### Crystals that contain cobalt compared by Poisson's ratio, Young's modulus and net spin moment per atom

The table below lists the Poisson's ratio, Young's modulus and net spin moment per atom of 9 crystals that contain cobalt. All values were calculated with PBE in the unnamed plane-wave code.

```
crystal,Poisson's ratio,Young's modulus (GPa),net moment per atom (μB)
Na2FeCoF6 (C2/m),0.3287,58.52,0.70
Fe3Co2Ni (P-3m1),0.4025,107.44,2.09
CoCO3 (R-3c),0.3101,132.03,0.00
Li2TiCoO4 (C2/m),0.2770,156.02,0.38
ZnFe2Co (P4/mmm),0.3182,182.04,1.66
FeCo3 (Cu3Au type),0.3128,226.41,1.87
FeCoNi2 (P4/mmm),0.2838,255.57,1.41
Al2CoRh (P4/mmm),0.2578,269.27,0.06
MnCo2Si (Heusler),0.2872,281.88,1.25
```

MnCo2Si has the highest Young's modulus in the table (281.88 GPa), and Na2FeCoF6 the lowest (58.52 GPa). Crystals with a higher Young's modulus mostly have a lower Poisson's ratio, though this is a tendency and not a strict rule. ZnFe2Co and CoCO3 go against this trend. ZnFe2Co has the higher Young's modulus of the two (182.04 GPa against 132.03 GPa), yet its Poisson's ratio (0.3182) is higher than that of CoCO3 (0.3101). The same kind of deviation appears when FeCo3 is compared with Li2TiCoO4. The Young's modulus is higher for FeCo3 than for Li2TiCoO4, at 226.41 GPa and 156.02 GPa respectively, whereas the Poisson's ratio is higher for FeCo3 than for Li2TiCoO4, at 0.3128 against 0.2770.